This table covers 14 films with (100) faces. Its columns give the mean nearest-neighbour distance, density of states near the Fermi level and surface energy. The numbers come from PBEsol calculations run in Quantum ESPRESSO.

| crystal | crystal structure | film | mean nearest-neighbour distance (Å) | DOS within 0.2 eV of the Fermi level (states/eV per atom) | surface energy (J/m²) |
|---|---|---|---|---|---|
| Zr2Ti2NbN5(100) | C2/m | 13.4 Å | 2.078 | 0.47 | 2.790 |
| HfSi(100) | Pnma | 6.8 Å | 2.522 | 0.47 | 2.660 |
| Ni2Si(100) | Pnma | 7.4 Å | 2.286 | 0.64 | 2.139 |
| TiVSi3Ge(100) | C2 | 8.2 Å | 2.477 | 0.64 | 2.006 |
| TaWN2(100) | Pmn2_1 | 4.6 Å | 1.955 | 0.33 | 1.711 |
| TiNiSi2(100) | Pmn2_1 | 3.8 Å | 2.356 | 0.58 | 1.706 |
| ZrNiSi2(100) | Pmn2_1 | 7.7 Å | 2.408 | 0.34 | 1.593 |
| Mn2Sb(100) | P4/nmm | 3.9 Å | 2.642 | 0.95 | 1.267 |
| KLaNb2O6(100) | I-42m | 8.5 Å | 2.072 | 0.34 | 1.258 |
| BaNiAgP2(100) | I-4m2 | 6.2 Å | 2.451 | 0.58 | 0.642 |
| BaIn4(100) | I4/mmm | 9.9 Å | 3.098 | 0.50 | 0.581 |
| AuRhPb4(100) | I422 | 7.0 Å | 2.759 | 0.52 | 0.517 |
| PdF2(100) | P4_2/mnm | 12.0 Å | 2.090 | 0.73 | 0.463 |
| InHg2(100) | I4/mmm | 9.2 Å | 3.134 | 0.35 | 0.442 |

We looked for a connection between the density of states near the Fermi level and the mean nearest-neighbour distance. In this table, none is clearly visible. Which crystal has the highest density of states near the Fermi level? The answer is Mn2Sb(100), with 0.95 states/eV per atom. The lowest density of states near the Fermi level is found for TaWN2(100), with 0.33 states/eV per atom.